## Calculated minimum optical phonon frequency, volume per atom and maximum zone-centre phonon frequency without LO shift of crystals of space group Pmmm

Below are 8 crystals of space group Pmmm. The minimum optical phonon frequency, volume per atom and maximum zone-centre phonon frequency without LO shift shown for them are PET-MAD-S 1.6 results from UPET.

<table>
<tr><th>crystal</th><th>min. optical phonon at Γ (cm⁻¹)</th><th>volume per atom (Å³)</th><th>max. phonon at Γ, no LO shift (cm⁻¹)</th></tr>
<tr><td>Ti4CN3</td><td>187</td><td>9.724</td><td>619.92</td></tr>
<tr><td>Y3ScAl2N6</td><td>-321</td><td>12.392</td><td>696.81</td></tr>
<tr><td>Y2ScInN4</td><td>83</td><td>13.423</td><td>597.85</td></tr>
<tr><td>Hf2TiMoSi4</td><td>-128</td><td>15.851</td><td>380.91</td></tr>
<tr><td>Zr2TiVSi4</td><td>-106</td><td>15.870</td><td>376.20</td></tr>
<tr><td>TaW2Mo</td><td>121</td><td>16.334</td><td>223.45</td></tr>
<tr><td>ZrHf3Si4</td><td>-65</td><td>17.785</td><td>341.40</td></tr>
<tr><td>CaZn2SbP</td><td>-34</td><td>22.689</td><td>314.13</td></tr>
</table>

CaZn2SbP has the largest volume per atom here, 22.689 Å³. Ti4CN3 has the smallest, 9.724 Å³. Put the maximum zone-centre phonon frequency without LO shift next to the volume per atom. Where the maximum zone-centre phonon frequency without LO shift is higher, the volume per atom is mostly smaller. Y3ScAl2N6 and Ti4CN3 break the pattern. The maximum zone-centre phonon frequency without LO shift of Y3ScAl2N6 is higher: 696.81 cm⁻¹ against 619.92 cm⁻¹. But its volume per atom is larger: 12.392 Å³ against 9.724 Å³. Take the 3 crystals that contain nitrogen as one group. Their volume per atom averages 11.846 Å³. Everything else averages 17.706 Å³. If you see a negative phonon frequency below, read it as imaginary. Imaginary frequencies mean the structure is not stable. It would not stay in this form.